### Crystals that contain silicon: minimum direct gaps

What follows are calculated minimum direct gaps for 15 crystals that contain silicon. I did the calculations in PySCF at the HSE06 level. The atomic positions and cells were taken from a prior PBEsol relaxation. Unlike the other columns, the mean atomic mass needs no calculation. The formula determines it.

| crystal | minimum direct gap (eV) | mean atomic mass (u) |
|---|---|---|
| SiGe4Sn (Imm2) | 0.5 | 72.89 |
| SiGe7 (P3m1) | 0.6 | 67.06 |
| Si6GeSn (R3m) | 0.8 | 44.98 |
| SiSn (wurtzite) | 0.8 | 73.40 |
| SiGe (P2_1/m) | 1.3 | 50.36 |
| Si2Ge (C2/m) | 1.7 | 42.93 |
| TiSiO4 (Cmmm) | 2.5 | 23.32 |
| TiPtSi (half-Heusler) | 2.7 | 90.34 |
| HfSiO4 (Cmmm) | 3.4 | 45.10 |
| SnSiO4 (Cmmm) | 3.7 | 35.13 |
| SiC7 (P-43m) | 4.4 | 14.02 |
| SiC (wurtzite) | 5.2 | 20.05 |
| ZrSiO4 (F-43m) | 6.5 | 30.55 |
| SiO2 (rutile) | 7.3 | 20.03 |
| SiO2 (P4_2/mnm) | 7.3 | 20.03 |

I see a general trend: a larger minimum direct gap usually comes with a lower mean atomic mass. Compare TiPtSi with Si6GeSn. The minimum direct gap of TiPtSi is 2.7 eV, that of Si6GeSn 0.8 eV, but the mean atomic mass of TiPtSi, 90.34 u, is higher than that of Si6GeSn, 44.98 u.